What this table holds is the elastic constant C12 and longitudinal speed of sound of 11 crystals of space group P-4m2. None of it is measured: every value comes from PET-OMat-S calculations run in UPET.

```
crystal	C12 (GPa)	longitudinal speed of sound (km/s)
GeC3	38.4	10.06
Si7C	45.5	8.73
Zr2HfWO8	211.5	6.11
Al3CuAs2S2	28.6	5.87
Al3CuAs2Se2	27.6	5.19
Al3CuAs2Te2	26.6	4.73
NbFeN2	38.0	4.40
Ga2SbAs	18.4	4.28
Li2VSe2	29.8	3.57
GaInSb2	16.4	3.54
HgCdSe2	23.8	3.08
```

There is a tendency here: where the longitudinal speed of sound is higher, the elastic constant C12 is usually higher too. The tendency does not hold for every pair. Al3CuAs2Te2 has the higher longitudinal speed of sound (4.73 km/s against 3.57 km/s for Li2VSe2), yet its elastic constant C12 of 26.6 GPa is lower than that of Li2VSe2, at 29.8 GPa. We see the same kind of exception again with GeC3 and Zr2HfWO8. Here GeC3 has the higher longitudinal speed of sound, 10.06 km/s against 6.11 km/s for Zr2HfWO8, so you might expect its elastic constant C12 to follow, but the elastic constant C12 of GeC3 is lower, at 38.4 GPa compared with 211.5 GPa.

Calculations like these can't show whether every one of these crystals can be made, and some are known only on paper.